Computed density, lattice parameter a and density of states near the Fermi level for a set of crystals of space group R-3m that contain tin

This table collects the calculated density, lattice parameter a and density of states near the Fermi level of 6 crystals of space group R-3m that contain tin. SIESTA 5.4.2 serves for all calculations, which use vdW-DF-cx.

| crystal | density (g/cm³) | a (Å) | DOS within 0.2 eV of the Fermi level (states/eV per atom) |
|---|---|---|---|
| CaLi4MgSn2 | 3.44 | 4.814 | 0.1 |
| CaLi4ZnSn2 | 3.96 | 4.747 | 0.3 |
| CaLi4CdSn2 | 4.30 | 4.817 | 0.3 |
| CaLi4HgSn2 | 5.17 | 4.818 | 0.3 |
| Sc2SnTe4 | 5.37 | 4.132 | 0.9 |
| SnTe2 | 6.53 | 4.203 | 0.7 |

The density and the density of states near the Fermi level follow a common trend: where the density is higher, the density of states near the Fermi level is usually higher too. One exception is SnTe2: its density is higher than that of Sc2SnTe4 (6.53 g/cm³ against 5.37 g/cm³), yet its density of states near the Fermi level is lower (0.7 states/eV per atom against 0.9 states/eV per atom).